This log entry collects the work function, mean nearest-neighbour distance and density of states near the Fermi level of 7 films with (100) faces, calculated at the PBEsol level in the unnamed code.

| crystal | crystal structure | film | work function (eV) | mean nearest-neighbour distance (Å) | DOS within 0.2 eV of the Fermi level (states/eV per atom) |
|---|---|---|---|---|---|
| Ti5NbN6(100) | C2/m | 9.0 Å | 3.320 | 2.05 | 0.44 |
| Zr3Hf2N5(100) | C2/m | 4.6 Å | 3.967 | 2.06 | 0.32 |
| Mn3Co3Br2F10(100) | – | 10 Å, Br at the surface | 5.309 | 2.09 | 0.44 |
| Mn2Fe3Co4Ni6(100) | – | 11 Å, Mn at the surface | 4.355 | 2.43 | 1.04 |
| GaNi7P2(100) | I4/mmm | 7.2 Å | 4.761 | 2.23 | 0.64 |
| BaPt4Si4(100) | I4/m | 8.4 Å | 4.261 | 2.45 | 0.34 |
| Na2ZrSn(100) | – | 10 Å, Zr at the surface | 3.143 | 3.12 | 0.91 |

For this set, work function shows no obvious dependence on mean nearest-neighbour distance.